Listed below are 11 films that contain titanium with their density of states near the Fermi level, work function and mean nearest-neighbour distance. All values were calculated with LDA, using CP2K 2026.2.

```json
[
  {"crystal": "Ti2SiGe(100)", "crystal structure": "C2/m", "film": "4.3 Å", "DOS within 0.2 eV of the Fermi level (states/eV per atom)": 0.52, "work function (eV)": 3.889, "mean nearest-neighbour distance (Å)": 2.59},
  {"crystal": "TiSi2(001)", "crystal structure": "Fddd", "film": "8.6 Å", "DOS within 0.2 eV of the Fermi level (states/eV per atom)": 0.72, "work function (eV)": 3.899, "mean nearest-neighbour distance (Å)": 2.48},
  {"crystal": "TiCu(001)", "crystal structure": "P4/nmm", "film": "5.8 Å", "DOS within 0.2 eV of the Fermi level (states/eV per atom)": 2.20, "work function (eV)": 3.971, "mean nearest-neighbour distance (Å)": 2.53},
  {"crystal": "ZrTiMo2C4(010)", "crystal structure": "C2/m", "film": "6.2 Å", "DOS within 0.2 eV of the Fermi level (states/eV per atom)": 0.53, "work function (eV)": 4.172, "mean nearest-neighbour distance (Å)": 2.04},
  {"crystal": "TiSi(001)", "crystal structure": "Pnma", "film": "7.5 Å", "DOS within 0.2 eV of the Fermi level (states/eV per atom)": 1.01, "work function (eV)": 4.196, "mean nearest-neighbour distance (Å)": 2.42},
  {"crystal": "Ti2SiGe3(100)", "crystal structure": "C2", "film": "8.7 Å", "DOS within 0.2 eV of the Fermi level (states/eV per atom)": 0.49, "work function (eV)": 4.365, "mean nearest-neighbour distance (Å)": 2.53},
  {"crystal": "ZrTiSi3Ge(100)", "crystal structure": "C2", "film": "6.5 Å", "DOS within 0.2 eV of the Fermi level (states/eV per atom)": 0.58, "work function (eV)": 4.379, "mean nearest-neighbour distance (Å)": 2.52},
  {"crystal": "TiAl2Cu(100)", "crystal structure": "Pmn2_1", "film": "8.2 Å", "DOS within 0.2 eV of the Fermi level (states/eV per atom)": 0.71, "work function (eV)": 4.496, "mean nearest-neighbour distance (Å)": 2.55},
  {"crystal": "TiGe2(010)", "crystal structure": "Fddd", "film": "6.4 Å", "DOS within 0.2 eV of the Fermi level (states/eV per atom)": 0.48, "work function (eV)": 4.682, "mean nearest-neighbour distance (Å)": 2.56},
  {"crystal": "TiCu2(001)", "crystal structure": "Cmcm", "film": "6.5 Å", "DOS within 0.2 eV of the Fermi level (states/eV per atom)": 0.89, "work function (eV)": 4.742, "mean nearest-neighbour distance (Å)": 2.53},
  {"crystal": "TiNiSi4(11-20)", "crystal structure": "R-3m", "film": "9.1 Å", "DOS within 0.2 eV of the Fermi level (states/eV per atom)": 0.41, "work function (eV)": 4.781, "mean nearest-neighbour distance (Å)": 2.30}
]
```

Of the crystals listed, Ti2SiGe(100) has the largest mean nearest-neighbour distance (2.59 Å). The smallest belongs to ZrTiMo2C4(010) (2.04 Å). Knowing the density of states near the Fermi level of a crystal in this table says little about its mean nearest-neighbour distance. Ti2SiGe(100) and ZrTiMo2C4(010) have nearly the same density of states near the Fermi level (0.52 states/eV per atom and 0.53 states/eV per atom) but clearly different mean nearest-neighbour distance: 2.59 Å against 2.04 Å.